Computed volume per atom, maximum zone-centre phonon frequency without LO shift and elastic constant C33 for crystals of three elements

We computed the volume per atom, maximum zone-centre phonon frequency without LO shift and elastic constant C33 of 13 crystals of three elements at the r2SCAN level in VASP 6.6.1, and the table gathers the values.

| crystal | volume per atom (Å³) | max. phonon at Γ, no LO shift (cm⁻¹) | C33 (GPa) |
|---|---|---|---|
| KTlI2 (P-3m1) | 44.454 | 115.41 | 23 |
| KMgBi (P4/nmm) | 33.572 | 252.53 | 34 |
| PbTiO3 (P4mm) | 12.873 | 710.50 | 42 |
| BeSnAs2 (I-42d) | 22.278 | 517.01 | 113 |
| Ga3As2P (I-4m2) | 21.876 | 355.07 | 123 |
| Al3As2P (I-4m2) | 22.040 | 435.28 | 124 |
| Si2GeSn (P-4m2) | 24.154 | 381.85 | 126 |
| GaInAs2 (R3m) | 25.630 | 248.87 | 129 |
| Si6SnPb (R3m) | 23.759 | 447.61 | 144 |
| InBAs2 (P-4m2) | 20.339 | 581.75 | 166 |
| Zr2CN (P4/mmm) | 12.566 | 512.33 | 523 |
| ZrHfN2 (P4/mmm) | 11.773 | 516.19 | 592 |
| CoPdO2 (R-3m) | 10.267 | 713.86 | 604 |

The elastic constant C33 and the volume per atom largely run against each other here: a higher elastic constant C33 usually comes with a smaller volume per atom. Compare GaInAs2 and PbTiO3. GaInAs2 has the higher elastic constant C33, 129 GPa against 42 GPa, yet the volume per atom of GaInAs2, at 25.630 Å³, is larger than the 12.873 Å³ of PbTiO3.